**Comparing crystals of four elements by effective hole mass, band gap and effective electron mass**

The following table holds results for 9 crystals of four elements, namely their effective hole mass, band gap and effective electron mass. These were computed with LDA in GPAW. The crystal structures used here were relaxed beforehand with PBE. No calculation is involved in the mean atomic mass, which is obtained from the formula.

```
crystal,structure,hole mass (mₑ),mean atomic mass (u),band gap (eV),electron mass (mₑ)
Li2NbOF5,P3_1,3.22,24.2,4.060,8.3
ScAlGaN3,P3m1,0.67,30.6,1.241,0.5
LaYAl2O6,P-3m1,1.68,37.8,3.317,0.4
BaZrAl2O6,R32,1.07,37.9,2.969,0.8
Al2GaAs2P,I-4m2,0.19,50.8,1.171,0.1
Mg6TeSe4S,P3m1,0.49,51.8,1.294,0.2
Hf2SiSnO8,I-4m2,3.46,52.6,3.231,0.5
Zr2SnPbO6,Pmm2,0.58,60.4,1.582,0.4
TaCu3SeS3,R3m,0.76,68.3,1.729,1.1
```

The effective hole mass mostly follows the band gap, so that a larger band gap tends to come with a larger effective hole mass. Hf2SiSnO8 and Li2NbOF5 are one counterexample. The band gap of Li2NbOF5 (4.060 eV) is larger than that of Hf2SiSnO8 (3.231 eV), but the effective hole mass of Li2NbOF5 (3.22 mₑ) is smaller than that of Hf2SiSnO8 (3.46 mₑ). At 4.060 eV, the band gap of Li2NbOF5 is the largest in this set, while Al2GaAs2P has the smallest band gap, 1.171 eV.